The values of effective electron mass, Young's modulus, bulk modulus and effective hole mass shown here for 13 crystals that contain antimony were obtained from calculations with PBEsol, run in VASP 6.6.1.

| crystal | electron mass (mₑ) | Young's modulus (GPa) | bulk modulus (GPa) | hole mass (mₑ) |
|---|---|---|---|---|
| B6Sb5As (Cm) | 0.312 | 213.9 | 110.7 | 0.21 |
| HfIrSb (half-Heusler) | 0.213 | 200.3 | 171.9 | 0.30 |
| Ga5SbP4 (I-4m2) | 0.139 | 116.2 | 76.0 | 0.18 |
| SrBiSbO6 (P312) | 0.428 | 107.5 | 88.0 | 3.71 |
| Al2Ga2SbAs3 (Pmm2) | 0.130 | 94.7 | 65.4 | 0.31 |
| Al4Ga2Sb3P3 (Pm) | 0.160 | 92.3 | 66.3 | 0.19 |
| Al3Sb2P (I-4m2) | 0.177 | 83.0 | 62.3 | 0.21 |
| Al2Ga3Sb4As (Cm) | 0.040 | 80.5 | 55.7 | 0.09 |
| AlGa2Sb3 (Imm2) | 0.029 | 76.6 | 52.8 | 0.07 |
| SnSbClO2 (Cmcm) | 0.302 | 74.8 | 61.0 | 0.83 |
| BaCa3Sb2O (I4mm) | 0.158 | 65.1 | 41.6 | 0.21 |
| NaSb (P2_1/c) | 0.234 | 22.8 | 22.5 | 0.64 |
| Rb2KAu3Sb2 (R-3m) | 0.290 | 19.6 | 20.2 | 0.46 |

In most pairs of crystals, the one with the larger effective hole mass also has the larger effective electron mass. The tendency does not hold for Al2Ga2SbAs3 and B6Sb5As. Although the effective hole mass of Al2Ga2SbAs3 is larger (0.31 mₑ compared with 0.21 mₑ), its effective electron mass of 0.130 mₑ is smaller than the 0.312 mₑ of B6Sb5As. The largest effective hole mass in the table belongs to SrBiSbO6 (3.71 mₑ), the smallest to AlGa2Sb3 (0.07 mₑ).